Minimum direct gaps in crystals that contain germanium, calculated values

Below are 12 crystals that contain germanium. The columns give their minimum direct gaps. These values come from PBEsol calculations in SIESTA 5.4.2. The structures used here come from a relaxation with r2SCAN. The column for mean atomic mass needs no calculation. It follows directly from the formula.

\begin{tabular}{lrrr}
\hline
crystal & structure & mean atomic mass (u) & minimum direct gap (eV) \\
\hline
Si7Ge & P-43m & 34 & 0.29 \\
Ge3SnO8 & Pmmm & 39 & 0.98 \\
TiGe3O8 & Pmmm & 33 & 1.16 \\
GeO2 & rutile & 35 & 1.41 \\
Ge3N4 & I-43d & 39 & 1.98 \\
Zr2GeO6 & P-3m1 & 39 & 2.21 \\
ZrHf2GeO8 & P2/m & 54 & 2.45 \\
Ba2GeO4 & I4/mmm & 59 & 2.78 \\
Si2GeSnO8 & C2 & 31 & 3.41 \\
Ge4PbO9 & C2 & 46 & 3.78 \\
ZrHf2GeO8 & C222 & 54 & 3.84 \\
SiGeO4 & P2 & 27 & 4.33 \\
\hline
\end{tabular}

Of all crystals here, SiGeO4 has the largest minimum direct gap. Its value is 4.33 eV. The smallest minimum direct gap is that of Si7Ge, at 0.29 eV. There is no clear trend of the minimum direct gap with the mean atomic mass in this table.